For 11 crystals of three elements we computed the maximum zone-centre phonon frequency without LO shift, volume per atom and elastic constant C11 with PET-MAD-S 1.6 in UPET, and the results are collected in the table. The mean atomic mass is included for reference and is simply worked out from the formula of each crystal.

| crystal | max. phonon at Γ, no LO shift (cm⁻¹) | mean atomic mass (u) | volume per atom (Å³) | C11 (GPa) |
|---|---|---|---|---|
| KHBr2 (I4/mcm) | 804.6 | 49.98 | 27.71 | 28.94 |
| KMg2Ga (F-43m) | 190.8 | 39.36 | 25.99 | 28.64 |
| ZnPb2Se3 (P-3m1) | 168.1 | 119.45 | 25.55 | 64.71 |
| CsTlF2 (P4/mmm) | 200.6 | 93.82 | 24.54 | 43.44 |
| NaSiPb (P6_3/mmc) | 209.6 | 86.09 | 23.81 | 54.61 |
| Ti4Ge3C (P-43m) | 589.8 | 52.67 | 20.98 | 75.21 |
| K2PtF4 (P4/mmm) | 532.5 | 49.90 | 18.20 | 46.45 |
| CdIrSi3 (I4mm) | 448.8 | 77.78 | 16.17 | 150.02 |
| Si4PbC5 (R3m) | 890.4 | 37.96 | 11.85 | 385.29 |
| Si7SnC8 (R3m) | 921.5 | 25.71 | 11.06 | 432.38 |
| RuWO4 (P-42_1m) | 793.8 | 58.15 | 10.89 | 310.55 |

Among these crystals, ZnPb2Se3 has the lowest maximum zone-centre phonon frequency without LO shift, 168.1 cm⁻¹, while Si7SnC8 has the highest maximum zone-centre phonon frequency without LO shift, 921.5 cm⁻¹. Most crystals with a higher mean atomic mass show a lower maximum zone-centre phonon frequency without LO shift, but this holds as a tendency rather than a rule.

An example that breaks the trend is RuWO4, which has a higher mean atomic mass than KMg2Ga (58.15 u and 39.36 u) but a maximum zone-centre phonon frequency without LO shift that is higher (793.8 cm⁻¹ and 190.8 cm⁻¹). The mean maximum zone-centre phonon frequency without LO shift is 800.6 cm⁻¹ among the 3 crystals that contain carbon and 418.6 cm⁻¹ among the rest.